Mean nearest-neighbour distance and surface energy of films that contain nitrogen

Listed below are the mean nearest-neighbour distance and surface energy of 9 films that contain nitrogen, as calculated using MACE-MPA-0 and the MACE code.

| crystal | crystal structure | film | mean nearest-neighbour distance (Å) | surface energy (J/m²) |
|---|---|---|---|---|
| Ti3CN2(001) | Immm | 13.5 Å | 2.09 | 2.744 |
| NbN(11-20) | WC type | 10.2 Å | 2.17 | 2.395 |
| NbAlN2(11-20) | R-3m | 5.7 Å | 1.99 | 2.024 |
| HfTiN(010) | Cmmm | 7.5 Å | 2.12 | 2.344 |
| HfN(110) | rock salt | 9.5 Å | 2.19 | 2.375 |
| SrTaNO2(010) | Pmc2_1 | 23.0 Å | 2.07 | 1.400 |
| TaN(11-20) | WC type | 10.3 Å | 2.15 | 2.663 |
| TaWN2(100) | Imm2 | 7.3 Å | 2.09 | 2.192 |
| AlGa2N3(010) | Imm2 | 14.3 Å | 1.90 | 1.588 |

For most of the crystals, a larger mean nearest-neighbour distance goes together with a higher surface energy. One departure from the trend involves HfN(110) and Ti3CN2(001): HfN(110) has the larger mean nearest-neighbour distance of the two (2.19 Å versus 2.09 Å) but the lower surface energy (2.375 J/m² versus 2.744 J/m²). The highest surface energy in the table is that of Ti3CN2(001), at 2.744 J/m², whereas SrTaNO2(010), at 1.400 J/m², has the lowest.